The net spin moments per atom in this table were calculated for 19 crystals that contain aluminium with PBEsol. The calculations were run in GPAW. Structural relaxation had been done earlier, with PBE. The mean atomic mass follows from the formula, so it is not a calculated result. These results do not establish that every crystal listed can be made. Some of them are known only from calculations.

| crystal | net moment per atom (μB) | mean atomic mass (u) |
|---|---|---|
| Mn3Al3Co2 (P-6m2) | 1.30 | 45.45 |
| Cr4AlCuS8 (F-43m) | 0.85 | 39.64 |
| AlFeNiAg (F-43m) | 0.79 | 62.35 |
| MnZnAlCu (P4mm) | 0.60 | 52.71 |
| AlFeBi2O6 (R3) | 0.50 | 59.68 |
| TiAl2Co4W (P4/mmm) | 0.46 | 65.18 |
| ZnCrAlS4 (Imma) | 0.43 | 38.94 |
| CrAl3O6 (R3) | 0.30 | 22.89 |
| Ta5Cr3Al2C6 (P3m1) | 0.29 | 74.17 |
| TiAl5 (P-62m) | 0.25 | 30.46 |
| Al5CoNiPt2Ru (Amm2) | 0.10 | 74.38 |
| AlRuBi2O6 (R3) | 0.09 | 64.20 |
| Al5CoNi2PtRu (Amm2) | 0.09 | 60.74 |
| Al6Co3AgRu2 (P-3m1) | 0.08 | 54.06 |
| AlNi2Cu3 (Pm) | 0.07 | 55.83 |
| Al2CoRh (P4/mmm) | 0.03 | 53.95 |
| TiTaAl4 (F222) | 0.00 | 56.12 |
| Al6Co2RhIr3 (P-3m1) | 0.00 | 79.94 |
| Al2CoO4 (spinel) | 0.00 | 25.27 |

The net spin moment per atom does not follow the mean atomic mass in any clear way here.